We calculated the formation energy and net spin moment per atom of 6 crystals that contain germanium with PBEsol, using GPAW. The results are collected in the table.

```
crystal	formation energy (eV/atom)	net moment per atom (μB)
MnGe3TeSe3 (P4/mmm)	-0.1551	0.62
Co2SiGe (P2_1/m)	-0.4366	0.10
HfMn6Ge6 (P6/mmm)	-0.3425	0.85
ZrFe6Si3Ge3 (P3m1)	-0.4587	0.58
MnGeTeSe (R3m)	-0.0941	1.20
MnRhGe (P-62m)	-0.3175	1.29
```

MnGeTeSe came out with the highest formation energy, -0.0941 eV/atom, while ZrFe6Si3Ge3 had the lowest formation energy, -0.4587 eV/atom. On the whole, the net spin moment per atom tended to be larger where the formation energy was higher. An exception to this was found in MnGe3TeSe3 compared with HfMn6Ge6: -0.1551 eV/atom against -0.3425 eV/atom for the formation energy, which is higher for MnGe3TeSe3, but 0.62 μB against 0.85 μB for the net spin moment per atom, which is smaller for MnGe3TeSe3.

It was not shown by these calculations that all the crystals can be made. Some of them are only on paper.